### Calculated effective hole mass, effective electron mass and minimum direct gap of crystals of space group P-3m1

The table below lists the effective hole mass, effective electron mass and minimum direct gap of 10 crystals of space group P-3m1, calculated with r2SCAN+rVV10 in VASP. The geometries were not relaxed in these calculations but taken from an earlier relaxation with PBE+D3(BJ).

| crystal | hole mass (mₑ) | electron mass (mₑ) | minimum direct gap (eV) |
|---|---|---|---|
| GaInSeS | 0.3 | 0.2 | 1.02 |
| HfSnSe4 | 0.5 | 0.4 | 1.26 |
| ZrSn4Se10 | 0.5 | 0.4 | 1.04 |
| PtSnS4 | 1.3 | 0.4 | 1.49 |
| Mg4H2O5 | 1.1 | 0.4 | 5.16 |
| ZrHf3Se8 | 0.4 | 0.4 | 0.66 |
| HfSnS4 | 0.7 | 0.5 | 1.95 |
| Mo2Se3S | 0.9 | 0.6 | 1.54 |
| Zr2Hf2SnS10 | 0.7 | 0.6 | 1.75 |
| HfZnAl2O6 | 1.7 | 1.6 | 1.50 |

The minimum direct gap ranges from 0.66 eV for ZrHf3Se8 to 5.16 eV for Mg4H2O5. On the whole, the effective hole mass is larger where the minimum direct gap is larger, though the tendency is not strict. The tendency does not hold for HfSnS4 and PtSnS4. Although the minimum direct gap of HfSnS4 is larger (1.95 eV, compared with 1.49 eV), its effective hole mass of 0.7 mₑ is smaller than the 1.3 mₑ of PtSnS4. The 5 crystals that contain selenium have a mean minimum direct gap of 1.10 eV, the remaining ones a mean of 2.37 eV.